## Calculated density and volume per atom of crystals of the CsCl type

The table lists the density and volume per atom of 13 crystals of the CsCl type, calculated with PBE+SOC in VASP 6.6.1. The mean atomic mass is not a calculated result. It follows from the chemical formula.

| crystal | density (g/cm³) | volume per atom (Å³) | mean atomic mass (u) |
|---|---|---|---|
| KZn | 2.33 | 37.3 | 52 |
| KBr | 2.99 | 33.1 | 60 |
| RuSi | 8.43 | 12.7 | 65 |
| ZnAs | 6.56 | 17.8 | 70 |
| RbBr | 3.71 | 37.0 | 83 |
| CsBr | 4.18 | 42.3 | 106 |
| SrTe | 5.23 | 34.2 | 108 |
| TlCl | 6.73 | 29.6 | 120 |
| CsI | 4.24 | 50.8 | 130 |
| ZnAu | 13.49 | 16.1 | 131 |
| RbIr | 7.94 | 29.0 | 139 |
| TlBr | 7.14 | 33.0 | 142 |
| PbTe | 8.67 | 32.1 | 167 |

A larger volume per atom mostly goes with a lower density in these crystals. An exception is CsI: its volume per atom is larger than that of KBr (50.8 Å³ against 33.1 Å³), yet its density is higher (4.24 g/cm³ against 2.99 g/cm³). The higher density of CsI compared with KBr, in spite of a larger volume per atom, is due to heavier atoms. The mean atomic mass is 130 u in CsI and 60 u in KBr. Replacing one element by the next heavier member of its group raises the volume per atom each time (KBr 33.1 Å³, RbBr 37.0 Å³, CsBr 42.3 Å³). The volume per atom is largest for CsI and smallest for RuSi, at 50.8 Å³ and 12.7 Å³ respectively.